### Computed defect formation energy and gap between filled and empty levels for a set of selenium vacancies in crystals that contain sulfur

For 9 selenium vacancies in crystals that contain sulfur, the defect formation energy and gap between filled and empty levels were computed with PBE+D3(BJ) using VASP, and the results are collected in the following table.

```
crystal    crystal structure                                      defect  defect formation energy (eV)  gap between filled and empty levels (eV)
Mo2Se3S                 P3m1  Se vacancy (site 3 of 3), cell of 23 atoms                         3.060                                      0.00
In8Se5S3                  Pm  Se vacancy (site 1 of 5), cell of 31 atoms                         2.249                                      0.46
Se5S                      C2  Se vacancy (site 3 of 3), cell of 35 atoms                         1.312                                      0.00
In2SeS                   R3m                Se vacancy, cell of 27 atoms                         1.934                                      0.86
Sn2Se3S                 P3m1  Se vacancy (site 2 of 3), cell of 23 atoms                         1.347                                      0.10
Sn4Se3S5                  Pm  Se vacancy (site 2 of 3), cell of 23 atoms                         1.272                                      0.14
Al8Se5S3                P3m1  Se vacancy (site 5 of 5), cell of 47 atoms                         3.002                                      1.03
WMo3Se3S5                 Cm  Se vacancy (site 2 of 3), cell of 23 atoms                         2.848                                      0.19
In4TeSeS2               P3m1                Se vacancy, cell of 31 atoms                         2.304                                      0.09
```

No tendency linking the defect formation energy to the gap between filled and empty levels could be identified from these data. The defect formation energy hardly distinguishes the Se vacancy in Mo2Se3S from the Se vacancy in Al8Se5S3, at 3.060 eV and 3.002 eV, whereas their gaps between filled and empty levels differ markedly, 0.00 eV against 1.03 eV. All defects are taken as neutral. Their energies are given for exchange of atoms with the pure elements.